Listed here are 9 point defects in crystals that contain fluorine with their maximum gap near the Fermi level and maximum atomic spin moment. These are calculated values, obtained with PBEsol in CP2K, not measurements. The crystal structures were relaxed beforehand with r2SCAN, a different method from the one used for the values here.

<table>
<tr><th>crystal</th><th>crystal structure</th><th>defect</th><th>max. gap near the Fermi level (eV)</th><th>max. spin moment of an atom (μB)</th></tr>
<tr><td>Cs2PtCl3F3</td><td>Fmm2</td><td>Cl vacancy (site 2 of 2), cell of 35 atoms</td><td>1.10</td><td>0.670</td></tr>
<tr><td>RbCdF3</td><td>cubic perovskite</td><td>Cd vacancy, cell of 39 atoms</td><td>3.44</td><td>0.000</td></tr>
<tr><td>SrF2</td><td>fluorite</td><td>In-doped, cell of 24 atoms</td><td>3.56</td><td>0.871</td></tr>
<tr><td>SrClF</td><td>P4/nmm</td><td>Te-doped, cell of 24 atoms</td><td>3.92</td><td>0.759</td></tr>
<tr><td>Cs2NaYF6</td><td>Fm-3m</td><td>8.33% S</td><td>3.99</td><td>0.955</td></tr>
<tr><td>LiF</td><td>wurtzite</td><td>S-doped, cell of 36 atoms</td><td>4.70</td><td>0.916</td></tr>
<tr><td>SrCa3F8</td><td>Pm-3m</td><td>12.5% O</td><td>4.78</td><td>0.932</td></tr>
<tr><td>CaF2</td><td>fluorite</td><td>Bi-doped, cell of 24 atoms</td><td>5.34</td><td>0.998</td></tr>
<tr><td>BaAlBO3F2</td><td>P-62c</td><td>Al vacancy, cell of 47 atoms</td><td>5.40</td><td>0.767</td></tr>
</table>

The maximum gap near the Fermi level and the maximum atomic spin moment tend to go together here. Where the maximum gap near the Fermi level is larger, the maximum atomic spin moment is mostly larger as well. Compare the Al vacancy in BaAlBO3F2 with Cs2NaYF6 with 8.33% S: the maximum gap near the Fermi level of the Al vacancy in BaAlBO3F2 is larger (5.40 eV against 3.99 eV), while its maximum atomic spin moment is smaller (0.767 μB against 0.955 μB). This runs against the tendency. Among these crystals the maximum gap near the Fermi level is largest for the Al vacancy in BaAlBO3F2 and smallest for the Cl vacancy in Cs2PtCl3F3, with values of 5.40 eV and 1.10 eV.